Crystals that contain sulfur: density and volume per atom

Calculated values of the density and volume per atom follow for 13 crystals that contain sulfur. The method is PBE, and the program is VASP. The mean atomic mass requires no calculation beyond the formula.

| crystal | mean atomic mass (u) | density (g/cm³) | volume per atom (Å³) |
|---|---|---|---|
| Bi3S (P-6m2) | 164.8 | 9.7 | 28.17 |
| Nd4S (Im-3m) | 121.8 | 6.4 | 31.45 |
| ZrBiS3 (R-3c) | 79.3 | 5.7 | 22.96 |
| Be3Te2S (R-3m) | 52.4 | 5.2 | 16.67 |
| PtSeS4 (P-3m1) | 67.0 | 5.0 | 22.45 |
| TeS2 (fluorite) | 63.9 | 4.5 | 23.41 |
| Ge4S (P-6m2) | 64.5 | 4.2 | 25.48 |
| SnS4 (I-43m) | 49.4 | 3.3 | 24.54 |
| Mg5ZnS6 (P1) | 31.6 | 3.0 | 17.72 |
| MgS (P4/nmm) | 28.2 | 2.6 | 17.86 |
| MgS (I4/mcm) | 28.2 | 1.9 | 24.06 |
| Li2BeS2 (P3m1) | 17.4 | 1.8 | 16.40 |
| Be6S (Fm-3m) | 12.3 | 1.5 | 13.45 |

The volume per atom and the mean atomic mass tend to rise together. SnS4 and PtSeS4 run against this tendency. SnS4 has the larger volume per atom, 24.54 Å³ against 22.45 Å³, but its mean atomic mass, 49.4 u, is lower than the 67.0 u of PtSeS4.

The 3 crystals that contain beryllium have a mean volume per atom of 15.51 Å³. The others have a mean of 23.81 Å³. The volume per atom ranges from 13.45 Å³ for Be6S to 31.45 Å³ for Nd4S.